The band gaps given here for 10 crystals of space group P4/mmm are computed values. They come from PBEsol0 calculations carried out with VASP. The geometries used here come from an earlier relaxation with r2SCAN. The mean atomic mass is derived from the formula of each crystal. It is not an output of the calculations.

| crystal | mean atomic mass (u) | band gap (eV) |
|---|---|---|
| Sr3ZrTi2O9 | 39.6 | 4.0 |
| Sr3ZrHf2O9 | 57.0 | 5.7 |
| Ba2ZrTiO6 | 51.0 | 4.4 |
| Sc5GaN6 | 31.5 | 1.7 |
| SrTiAl2O6 | 28.5 | 1.9 |
| Ba2HfTiO6 | 59.7 | 4.5 |
| BaTiAl2O6 | 33.5 | 2.0 |
| Sc5AlN6 | 28.0 | 1.6 |
| Sc5InN6 | 35.3 | 1.8 |
| Sr2ScTaO6 | 49.7 | 3.3 |

The mean atomic mass generally increases with the band gap. This holds for most, though not necessarily all, of the crystals. An example against the trend is Sr3ZrTi2O9. Its band gap of 4.0 eV exceeds the 3.3 eV of Sr2ScTaO6. Its mean atomic mass of 39.6 u is nonetheless lower than that of Sr2ScTaO6, which is 49.7 u. Of the crystals listed, 3 contain zirconium. These have a mean band gap of 4.7 eV, compared with 2.4 eV for the remainder.